## Table of mean nearest-neighbour distance and Debye temperature for crystals of two elements

The table below lists the mean nearest-neighbour distance and Debye temperature of 9 crystals of two elements, all calculated with r2SCAN in the unnamed plane-wave code.

| crystal | mean nearest-neighbour distance (Å) | elastic Debye temperature (K) |
|---|---|---|
| TaAg4 (I4/m) | 2.84 | 226 |
| CrPd4 (I4/m) | 2.74 | 282 |
| PdIr3 (Cu3Au type) | 2.73 | 377 |
| W2N (P-31m) | 2.07 | 398 |
| Ni2Ir7 (P-31m) | 2.63 | 423 |
| VRu3 (Cu3Au type) | 2.67 | 510 |
| ZrSi2 (Cmcm) | 2.57 | 580 |
| FeSi2 (P4/mmm) | 2.34 | 765 |
| GeO2 (Pa-3) | 1.92 | 813 |

Of all the crystals here, TaAg4 has the lowest Debye temperature, 226 K, and GeO2 the highest, 813 K. Crystals with a larger mean nearest-neighbour distance mostly have a lower Debye temperature, though not in every case. Compare VRu3 and W2N: VRu3 has a mean nearest-neighbour distance of 2.67 Å and W2N one of 2.07 Å, so VRu3 has the larger mean nearest-neighbour distance. Its Debye temperature is higher, though: 510 K for VRu3, 398 K for W2N.